Here we look at 7 crystals of space group Immm that contain carbon. For each one, the table gives the lattice parameter b, density and lattice parameter a, calculated with r2SCAN using VASP 6.6.1.

| crystal | b (Å) | density (g/cm³) | a (Å) |
|---|---|---|---|
| HfTa2V2C5 | 4.41 | 11.03 | 3.105 |
| ZrTi2C3 | 4.49 | 5.51 | 3.161 |
| Hf3Ti2C5 | 4.54 | 9.91 | 3.198 |
| NbV3SiC3 | 4.56 | 5.83 | 4.458 |
| NbMo3SiC3 | 4.63 | 7.73 | 4.582 |
| ZrHf4C5 | 4.65 | 11.43 | 3.289 |
| LiC | 4.82 | 1.36 | 3.606 |

As a rule, crystals with a larger lattice parameter b also have a larger lattice parameter a, though the rule does not hold in every case. One exception is given by ZrHf4C5 and NbV3SiC3, with values of lattice parameter b of 4.65 Å and 4.56 Å and values of lattice parameter a of 3.289 Å and 4.458 Å. Here the crystal with the larger lattice parameter b, ZrHf4C5, has the smaller lattice parameter a. Of all the crystals in the table, LiC has the largest lattice parameter b, at 4.82 Å, and HfTa2V2C5 has the smallest lattice parameter b, at 4.41 Å.